# Calculated electron affinity, band gap and ionisation energy of single layers

The table below lists the electron affinity, band gap and ionisation energy of 9 single layers, calculated with optB86b-vdW in VASP. The crystal structures used in these calculations had previously been relaxed with PBE.

| crystal | electron affinity (eV) | band gap (eV) | ionisation energy (eV) |
|---|---|---|---|
| CoCl2 | 6.231 | 0.23 | 6.5 |
| HfTiS4 | 5.784 | 0.46 | 6.2 |
| BiSbSe3 | 5.248 | 0.64 | 5.9 |
| BiSbTeSe2 | 4.997 | 0.82 | 5.8 |
| Sb2TeSe2 | 4.928 | 0.75 | 5.7 |
| InS | 4.831 | 1.66 | 6.5 |
| MoS2 | 4.431 | 1.68 | 6.1 |
| SiPS3 | 4.116 | 1.50 | 5.6 |
| WS2 | 4.057 | 1.82 | 5.9 |

Of all entries, CoCl2 has the largest electron affinity and WS2 the smallest electron affinity, at 6.231 eV and 4.057 eV respectively. In the majority of cases, the crystals of larger electron affinity are those of smaller band gap.

One departure from the trend concerns BiSbTeSe2 and Sb2TeSe2. With 4.997 eV against 4.928 eV, BiSbTeSe2 has the larger electron affinity, but its band gap (0.82 eV) is larger than that of Sb2TeSe2 (0.75 eV). Averaged over the 5 crystals that contain sulfur, the electron affinity is 4.644 eV. The remaining crystals average 5.351 eV.